Below are the longitudinal speed of sound and volume per atom of 15 crystals of space group Cm. None of these numbers comes from experiment. They were all calculated in UPET at the PET-MAD-S 1.6 level.

<table>
<tr><th>crystal</th><th>longitudinal speed of sound (km/s)</th><th>volume per atom (Å³)</th></tr>
<tr><td>Zn3Cd5Te8</td><td>3.315</td><td>32.5</td></tr>
<tr><td>AlGa2Au3Te6</td><td>3.169</td><td>30.8</td></tr>
<tr><td>Zn3HgTeSe3</td><td>3.642</td><td>25.8</td></tr>
<tr><td>Mg6Se5S</td><td>4.846</td><td>25.7</td></tr>
<tr><td>ZnGaAuSe3</td><td>3.484</td><td>24.0</td></tr>
<tr><td>Ge2Sn3C</td><td>4.280</td><td>24.0</td></tr>
<tr><td>Al5InSbAs3P2</td><td>5.465</td><td>23.9</td></tr>
<tr><td>Zn3CdTeSeS2</td><td>4.225</td><td>23.9</td></tr>
<tr><td>AlInP2</td><td>5.746</td><td>23.0</td></tr>
<tr><td>TaNbBiAs</td><td>4.553</td><td>20.0</td></tr>
<tr><td>Na2LiSc3N3Cl3</td><td>6.423</td><td>15.5</td></tr>
<tr><td>ScGa2In3N6</td><td>6.249</td><td>13.9</td></tr>
<tr><td>Al2GaPN2</td><td>8.422</td><td>13.4</td></tr>
<tr><td>Al4GaInN6</td><td>8.581</td><td>11.4</td></tr>
<tr><td>ScAl3Ga2N6</td><td>8.626</td><td>11.4</td></tr>
</table>

The mean volume per atom is 13.1 Å³ for the 5 crystals that contain nitrogen. It is 25.4 Å³ for the others in the table. A rough rule holds in this set. A larger volume per atom tends to come with a lower longitudinal speed of sound. Treat it as a tendency only. Here is a case that breaks the rule. Mg6Se5S has a volume per atom of 25.7 Å³, Zn3CdTeSeS2 one of 23.9 Å³. So the volume per atom is larger for Mg6Se5S. Its longitudinal speed of sound is 4.846 km/s, though, and that is higher than 4.225 km/s for Zn3CdTeSeS2.